For 9 crystals of space group Fm-3m, the table gives the band gaps. The values come from calculations with HSE06@PBE, carried out in GPAW. The calculations start from structures relaxed with another method, r2SCAN. The mean atomic mass in the table comes from the chemical formula, not from the calculations.

```
crystal	mean atomic mass (u)	band gap (eV)
K2TaSbO6	48	4.6
Na2AgSbBr6	76	1.5
Li2PtCl6	47	2.9
Sr2HfSiO6	48	6.2
Rb3SbBr6	86	3.6
K2SnBr6	75	2.2
RbTlCl3	79	1.5
Cs2YAgBr6	94	4.6
K3P	37	1.6
```

Within this set, knowing the mean atomic mass of a crystal says little about its band gap.